The following values are calculated, not measured: density of states near the Fermi level, mean nearest-neighbour distance and lattice parameter c for 6 crystals of space group P4/mmm that contain fluorine, obtained with SCAN in VASP.

| crystal | DOS within 0.2 eV of the Fermi level (states/eV per atom) | mean nearest-neighbour distance (Å) | c (Å) |
|---|---|---|---|
| NbTeF2 | 0.60 | 2.215 | 5.39 |
| NbSeF2 | 0.53 | 2.160 | 4.96 |
| NbSF2 | 0.50 | 2.128 | 4.70 |
| InH2F | 0.06 | 1.937 | 4.28 |
| GaH2F | 0.05 | 1.756 | 3.90 |
| NbOF2 | 0.51 | 1.998 | 3.87 |

There is a general tendency for the mean nearest-neighbour distance to be larger in crystals whose density of states near the Fermi level is higher, with some departures. One departure from the trend: NbOF2 has a higher density of states near the Fermi level than NbSF2 (0.51 states/eV per atom versus 0.50 states/eV per atom), while its mean nearest-neighbour distance is smaller (1.998 Å versus 2.128 Å). GaH2F shows the smallest mean nearest-neighbour distance (1.756 Å), and NbTeF2 the largest (2.215 Å). Going down the group in the series NbOF2 1.998 Å, NbSF2 2.128 Å, NbSeF2 2.160 Å, NbTeF2 2.215 Å, the mean nearest-neighbour distance increases at every step.